## Volume per atom and density of crystals that contain zinc

9 crystals that contain zinc. Columns: volume per atom and density. Values calculated with PET-OMat-S, run in UPET 0.3.1. Note on mean atomic mass: derived from the formula only.

```json
[
  {"crystal": "ZnAlPd6", "structure": "P4/mmm", "volume per atom (Å³)": 14.9, "mean atomic mass (u)": 91, "density (g/cm³)": 10.175},
  {"crystal": "ZnRu2Ge", "structure": "P4/mmm", "volume per atom (Å³)": 13.9, "mean atomic mass (u)": 85, "density (g/cm³)": 10.159},
  {"crystal": "ZnCo3NiCu3", "structure": "P-6m2", "volume per atom (Å³)": 11.5, "mean atomic mass (u)": 61, "density (g/cm³)": 8.849},
  {"crystal": "Zn2CdPb", "structure": "F-43m", "volume per atom (Å³)": 22.4, "mean atomic mass (u)": 113, "density (g/cm³)": 8.345},
  {"crystal": "ZnCrFeCo", "structure": "F-43m", "volume per atom (Å³)": 12.3, "mean atomic mass (u)": 58, "density (g/cm³)": 7.840},
  {"crystal": "Zn2AlNi3", "structure": "P4/mmm", "volume per atom (Å³)": 12.0, "mean atomic mass (u)": 56, "density (g/cm³)": 7.677},
  {"crystal": "Zn3Cd", "structure": "I4/mmm", "volume per atom (Å³)": 17.2, "mean atomic mass (u)": 77, "density (g/cm³)": 7.442},
  {"crystal": "ZnCd2HgTe4", "structure": "I-4", "volume per atom (Å³)": 34.7, "mean atomic mass (u)": 125, "density (g/cm³)": 5.997},
  {"crystal": "MgZn2CdSe4", "structure": "P-42m", "volume per atom (Å³)": 25.9, "mean atomic mass (u)": 73, "density (g/cm³)": 4.670}
]
```

Where the mean atomic mass is higher, the volume per atom is mostly larger too. Counterexample: mean atomic mass of ZnAlPd6 is higher than that of MgZn2CdSe4 (91 u, 73 u), yet the volume per atom of ZnAlPd6 is smaller (14.9 Å³, 25.9 Å³). ZnCd2HgTe4 has the largest volume per atom in the table, 34.7 Å³. ZnCo3NiCu3 has the smallest, 11.5 Å³.